Calculated minimum direct gap, interlayer binding energy, mean nearest-neighbour distance and layer spacing for sheets that contain selenium

This file holds minimum direct gap, interlayer binding energy, mean nearest-neighbour distance and layer spacing for 12 sheets that contain selenium. The values come from PBE+D3(BJ) calculations run in VASP 6.6.1.

| crystal | form | minimum direct gap (eV) | binding energy of the two layers (J/m²) | mean nearest-neighbour distance (Å) | layer spacing (Å) |
|---|---|---|---|---|---|
| SnSe2 | parallel, Se over a deeper Se | 0.924 | 0.3488 | 2.7300 | 6.01 |
| MoSe2 | parallel, Se over a hollow | 1.482 | 0.5290 | 2.5294 | 6.36 |
| Ga2SeS | turned 180°, S over Ga | 1.789 | 0.2881 | 2.4095 | 7.88 |
| GaInSeS | parallel, Se over a hollow | 1.139 | 0.2947 | 2.5114 | 8.04 |
| InSe | turned 180°, Se over a hollow | 1.053 | 0.2997 | 2.6626 | 8.26 |
| GaInTeSe | parallel, Se over a hollow | 0.209 | 0.2971 | 2.6387 | 8.38 |
| Ga2TeSe | parallel, Te over Se | 0.876 | 0.1940 | 2.5133 | 8.85 |
| GaInSe2 | parallel, Se over Se | 1.277 | 0.1923 | 2.5721 | 8.87 |
| Sc2Te2Se | parallel, Te over Sc | 1.043 | 0.3547 | 2.7748 | 9.86 |
| InBiTe2Se | parallel, Te over In | 0.553 | 0.3966 | 2.9594 | 9.91 |
| BiSbTe2Se | turned 180°, Te over Bi | 0.524 | 0.4071 | 2.9774 | 10.06 |
| BiAsTeSe2 | parallel, Te over Se | 0.728 | 0.2548 | 2.8320 | 10.47 |

The mean nearest-neighbour distance is largest for BiSbTe2Se and smallest for Ga2SeS. The values are 2.9774 Å and 2.4095 Å. Crystals with a larger minimum direct gap mostly have a smaller mean nearest-neighbour distance. There are exceptions. Compare InSe and Ga2TeSe. InSe has the larger minimum direct gap, 1.053 eV against 0.876 eV. But its mean nearest-neighbour distance is larger, 2.6626 Å against 2.5133 Å.